## How elemental crystals compare in density of states near the Fermi level and Fermi velocity

Using VASP 6.6.1 and r2SCAN+rVV10, we calculated the density of states near the Fermi level and Fermi velocity for 12 elemental crystals, and the table shows the results. The crystal structures were relaxed beforehand with r2SCAN, a different method from the one used for these values.

\begin{tabular}{lrrr}
\hline
crystal & structure & DOS within 0.2 eV of the Fermi level (states/eV per atom) & mean Fermi velocity (×10⁵ m/s) \\
\hline
Ag & fcc & 0.259 & 14.65 \\
Ag & R-3m & 0.271 & 13.59 \\
Sn & I4\_1/amd & 0.437 & 13.35 \\
K & bcc & 0.701 & 8.99 \\
Mo & bcc & 0.566 & 8.37 \\
Ir & fcc & 0.905 & 7.96 \\
Cs & bcc & 1.177 & 6.18 \\
Ta & bcc & 1.279 & 6.12 \\
Cr & bcc & 0.617 & 5.67 \\
S & C2/m & 0.354 & 4.99 \\
La & fcc & 1.812 & 4.14 \\
Pd & fcc & 2.163 & 2.93 \\
\hline
\end{tabular}

Of all the crystals here, Ag (fcc) has the highest Fermi velocity (14.65 ×10⁵ m/s) and Pd the lowest (2.93 ×10⁵ m/s). A higher density of states near the Fermi level mostly comes with a lower Fermi velocity.

Compare K with S. K has a higher density of states near the Fermi level, 0.701 states/eV per atom against 0.354 states/eV per atom, and still its Fermi velocity, at 8.99 ×10⁵ m/s, is higher than that of S, at 4.99 ×10⁵ m/s. Ir and Cr break the pattern too: Ir has the higher density of states near the Fermi level (0.905 states/eV per atom against 0.617 states/eV per atom), yet its Fermi velocity is higher than that of Cr (7.96 ×10⁵ m/s against 5.67 ×10⁵ m/s).